## Calculated density and volume per atom across crystals that contain zinc

For 11 crystals that contain zinc, we calculate the density and volume per atom with r2SCAN+rVV10, running the calculations in VASP 6.6.1, and collect the results in the table below. We take the mean atomic mass straight from each formula rather than from the calculations.

\begin{tabular}{lrrrr}
\hline
crystal & structure & density (g/cm³) & mean atomic mass (u) & volume per atom (Å³) \\
\hline
ZnCd2Te3 & P-3m1 & 7.10 & 112.2 & 26.2 \\
KZnF3 & cubic perovskite & 4.10 & 32.3 & 13.1 \\
ZnSe & zinc blende & 5.32 & 72.2 & 22.5 \\
ZnBF5 & P4/mmm & 4.56 & 24.5 & 8.9 \\
ZnS & wurtzite & 4.17 & 48.7 & 19.4 \\
ZnSnI6 & Fm-3m & 4.20 & 118.2 & 46.7 \\
ZnCd2Te3 & Cmmm & 5.95 & 112.2 & 31.3 \\
Zn2AsP3 & P-6m2 & 4.90 & 49.8 & 16.9 \\
CaZnI4 & P4/mmm & 4.74 & 102.2 & 35.8 \\
ZnHg2Te3 & P-3m1 & 8.98 & 141.6 & 26.2 \\
ZnS & zinc blende & 4.18 & 48.7 & 19.4 \\
\hline
\end{tabular}

Crystals with a higher mean atomic mass mostly have a higher density as well. The trend does not hold for ZnSnI6 and ZnSe. The mean atomic mass of ZnSnI6 (118.2 u) exceeds that of ZnSe (72.2 u), while the density of ZnSnI6 (4.20 g/cm³) is lower than the 5.32 g/cm³ of ZnSe.

ZnSnI6 has the heavier atoms, yet it is the less dense of the two. The reason is that its atoms take up more room, with a volume per atom of 46.7 Å³ against 22.5 Å³ for ZnSe, and density is mean atomic mass divided by volume per atom. The highest density belongs to ZnHg2Te3 (8.98 g/cm³) and the lowest to KZnF3 (4.10 g/cm³). The 3 crystals that contain tellurium have a mean density of 7.34 g/cm³, while the others average 4.52 g/cm³.